Selected point defects in crystals that contain ruthenium and their calculated maximum shift of a host atom and outward shift of the neighbours

The following table presents the maximum shift of a host atom and outward shift of the neighbours of 6 point defects in crystals that contain ruthenium, as calculated with GFN1-xTB using tblite.

```
crystal  crystal structure                                                               defect  max. shift of a host atom (Å)  mean outward shift of neighbours (Å)
RuO2              P4_2/mnm  Ru vacancy, +1% biaxial strain in the (001) plane, cell of 23 atoms                            0.3                                   0.3
IrRu3O8               C2/m                            O vacancy (site 3 of 3), cell of 23 atoms                            0.1                                  -0.1
Nb7Ru               I4/mmm                           Nb vacancy (site 1 of 3), cell of 31 atoms                            0.1                                  -0.1
Ru                     hcp                                         Ru vacancy, cell of 35 atoms                            0.0                                   0.0
TiRu3O8                R-3                  O vacancy (next to 2 Ru and 1 Ti), cell of 23 atoms                            0.3                                   0.1
Ru3PbO8               Cmmm             O vacancy (next to 1 O, 1 Pb and 2 Ru), cell of 23 atoms                            0.8                                  -0.3
```

The values given here reveal no systematic dependence of the outward shift of the neighbours on the maximum shift of a host atom. Among the crystals in the table, the Ru vacancy in RuO2 has the largest outward shift of the neighbours, at 0.3 Å, and the O vacancy in Ru3PbO8 has the smallest outward shift of the neighbours, at -0.3 Å.